Films with (010) faces: calculated minimum direct gap, surface energy and ionisation energy

Calculated values of minimum direct gap, surface energy and ionisation energy are reported here for 12 films with (010) faces. They were obtained with GPAW at the PBE level.

```
crystal,crystal structure,film,minimum direct gap (eV),surface energy (J/m²),ionisation energy (eV)
Cs3ClO(010),Pnma,9.0 Å,1.17,0.13,2.3
Ba6SiGeI4(010),Fdd2,7.1 Å,0.51,0.24,2.6
Pb5Se2S3(010),Immm,9.2 Å,0.87,0.21,4.5
Ga3Sb2As(010),Imm2,12.9 Å,0.36,0.45,4.6
Si4GeC3(010),Cm,8.1 Å,0.83,0.89,4.8
AlIn2AsP2(010),Imm2,12.4 Å,1.21,0.60,5.2
Zn4TeSeS2(010),Cm,8.1 Å,2.03,0.28,5.7
Mg4Te3Se(010),Cm,6.8 Å,2.60,0.32,5.8
HfO2(010),Pca2_1,5.0 Å,3.60,1.62,7.2
Si3GeO8(010),Cmmm,9.1 Å,2.20,1.06,7.6
GeSnO4(010),P2_1/c,5.0 Å,1.30,1.07,7.6
SiO2(010),Pna2_1,14.3 Å,3.81,1.84,8.1
```

SiO2(010) shows the highest surface energy of all entries, 1.84 J/m². At the other end of the range lies Cs3ClO(010), with 0.13 J/m². There is a broad tendency for the ionisation energy to increase with the surface energy: entries with a higher surface energy mostly show a higher ionisation energy. Si4GeC3(010) and Mg4Te3Se(010) depart from this trend: Si4GeC3(010) has the higher surface energy (0.89 J/m² against 0.32 J/m²), yet its ionisation energy is lower (4.8 eV against 5.8 eV). A comparison of Ga3Sb2As(010) with Zn4TeSeS2(010) gives a further counter-example. Despite its higher surface energy (0.45 J/m², against 0.28 J/m² for Zn4TeSeS2(010)), Ga3Sb2As(010) shows an ionisation energy of 4.6 eV, which is lower than the value of 5.7 eV obtained for Zn4TeSeS2(010).